Calculated volume per atom and density of crystals with the cubic perovskite structure

Listed below are the calculated volume per atom and density of 8 crystals with the cubic perovskite structure. The calculations were done with LDA in VASP 6.6.1. Unlike the other columns, the mean atomic mass does not come from the calculations but simply from the formula.

| crystal | volume per atom (Å³) | density (g/cm³) | mean atomic mass (u) |
|---|---|---|---|
| NaTiTe3 | 29.7 | 5.1 | 90.7 |
| KSrBr3 | 38.6 | 3.2 | 73.3 |
| NaTiSe3 | 23.4 | 4.4 | 61.6 |
| SrTiO3 | 11.5 | 5.3 | 36.7 |
| NaTiS3 | 20.1 | 2.8 | 33.4 |
| LiNbO3 | 11.8 | 4.1 | 29.6 |
| NaTiO3 | 11.1 | 3.6 | 23.8 |
| NaMgF3 | 11.1 | 3.1 | 20.9 |

In most cases, a higher mean atomic mass goes together with a larger volume per atom. The trend does not hold for NaTiTe3 and KSrBr3. Although NaTiTe3 has the higher mean atomic mass of the two (90.7 u against 73.3 u), its volume per atom is smaller than that of KSrBr3 (29.7 Å³ against 38.6 Å³).